**Calculated values of band gaps for crystals that contain barium**

Calculations with HSEsol in VASP 6.6.1 yield the band gaps for 17 crystals that contain barium. These values make up the table. A separate relaxation with PBE supplied the crystal structures. Unlike the other columns, the mean atomic mass requires no calculation beyond the formula.

<table>
<tr><th>crystal</th><th>structure</th><th>mean atomic mass (u)</th><th>band gap (eV)</th></tr>
<tr><td>Ba4Cu2S3O3</td><td>Cm</td><td>68.38</td><td>0.6</td></tr>
<tr><td>BaSrH4</td><td>P4/mmm</td><td>38.16</td><td>1.4</td></tr>
<tr><td>KBa4Sb3O</td><td>I4/mcm</td><td>107.74</td><td>1.6</td></tr>
<tr><td>BaTe</td><td>rock salt</td><td>132.47</td><td>2.3</td></tr>
<tr><td>Ba2HfPbO6</td><td>P4/mmm</td><td>75.63</td><td>2.5</td></tr>
<tr><td>BaCaTi2O6</td><td>P4mm</td><td>36.91</td><td>3.2</td></tr>
<tr><td>BaSrTi2O6</td><td>Pm</td><td>41.67</td><td>3.5</td></tr>
<tr><td>BaTi2PbO6</td><td>I4mm</td><td>53.63</td><td>3.6</td></tr>
<tr><td>BaSrTi2O6</td><td>R3m</td><td>41.67</td><td>3.7</td></tr>
<tr><td>Ba3HfO5</td><td>I4/mcm</td><td>74.50</td><td>3.8</td></tr>
<tr><td>BaZrSnPbO6</td><td>F-43m</td><td>65.05</td><td>4.3</td></tr>
<tr><td>BaSrTiSnO6</td><td>F-43m</td><td>48.75</td><td>4.4</td></tr>
<tr><td>BaSrZr2O6</td><td>R3m</td><td>50.34</td><td>4.7</td></tr>
<tr><td>Ba2ZrHfO6</td><td>P4/mmm</td><td>64.04</td><td>4.7</td></tr>
<tr><td>BaTiSi3O9</td><td>P-6c2</td><td>29.53</td><td>4.8</td></tr>
<tr><td>Ba2SrHf3O9</td><td>P4/mmm</td><td>69.45</td><td>5.0</td></tr>
<tr><td>BaCl2</td><td>fluorite</td><td>69.41</td><td>6.6</td></tr>
</table>

The band gap is largest for BaCl2 (6.6 eV). It is smallest for Ba4Cu2S3O3 (0.6 eV). Within this set, knowing the band gap of a crystal says little about its mean atomic mass.